I ran r2SCAN calculations in the unnamed code on 7 sodium-doped crystals that contain molybdenum, and the table below collects their distance to the site's neighbours and change in volume per atom.

| crystal | crystal structure | defect | mean distance to neighbours (Å) | change in volume (%) |
|---|---|---|---|---|
| Mo | bcc | Na-doped, cell of 32 atoms | 2.79 | 0.2 |
| MoP | WC type | Na-doped, cell of 36 atoms | 2.55 | 1.4 |
| CaMoO4 | I4_1/a | Na-doped, cell of 48 atoms | 2.51 | 0.2 |
| HfMoC2 | P-3m1 | Na-doped, cell of 36 atoms | 2.42 | -0.5 |
| HfMoCN | P3m1 | Na-doped, cell of 36 atoms | 2.39 | -0.3 |
| ZrHf3Mo2N6 | R3 | Na-doped, cell of 48 atoms | 2.37 | 0.6 |
| MoN | P6_3mc | Na-doped, cell of 32 atoms | 2.23 | 0.4 |

Sorting by distance to the site's neighbours does not bring the change in volume per atom into any recognisable order. The largest distance to the site's neighbours in the table belongs to Na-doped Mo, at 2.79 Å, and the smallest to Na-doped MoN, at 2.23 Å.

The distance to the site's neighbours hardly differs between Na-doped HfMoCN (2.39 Å) and Na-doped ZrHf3Mo2N6 (2.37 Å), while the change in volume per atom does, at -0.3 % against 0.6 %. Averaged over the 3 crystals that contain nitrogen, the distance to the site's neighbours is 2.33 Å, against 2.57 Å for the rest.